# A look at density and volume per atom in crystals that contain sulfur

For 10 crystals that contain sulfur, we calculated the density and volume per atom with PBE, using SIESTA, and gathered the results in the table. The mean atomic mass is simply worked out from the formula, not calculated like the other properties.

```
crystal     structure  mean atomic mass (u)  density (g/cm³)  volume per atom (Å³)
ZnCd4Te3S2        R3m                  96.2            5.166                  30.9
Sn5Se3S2         R-3m                  89.5            5.460                  27.2
Cd6SeS5          P3m1                  76.1            4.714                  26.8
BiSbS2O2         Cmmm                  71.1            5.786                  20.4
GeSn2S3         P-3m1                  67.7            4.737                  23.7
BaFe2S3          Cmcm                  57.5            4.743                  20.1
KMnS2            C2/c                  39.5            2.643                  24.8
CaS3             Pmm2                  34.1            2.561                  22.1
Na6LiAgS4        C2/m                  31.7            2.224                  23.7
Al2CS             R3m                  24.5            2.562                  15.9
```

A higher mean atomic mass mostly comes with a larger volume per atom. The trend does not hold for BiSbS2O2 and KMnS2. With 71.1 u against 39.5 u, BiSbS2O2 is the one whose mean atomic mass is higher, but its volume per atom is smaller (20.4 Å³ against 24.8 Å³).

A further case involves BaFe2S3 and Na6LiAgS4: although BaFe2S3 has the higher mean atomic mass, 57.5 u to the 31.7 u of Na6LiAgS4, the volume per atom of BaFe2S3 is smaller, 20.1 Å³ against 23.7 Å³. No crystal in the table exceeds the volume per atom of ZnCd4Te3S2, at 30.9 Å³, and none falls below that of Al2CS, at 15.9 Å³. Calculated with PBE, crystals usually end up a bit larger than measured, and so a bit less dense.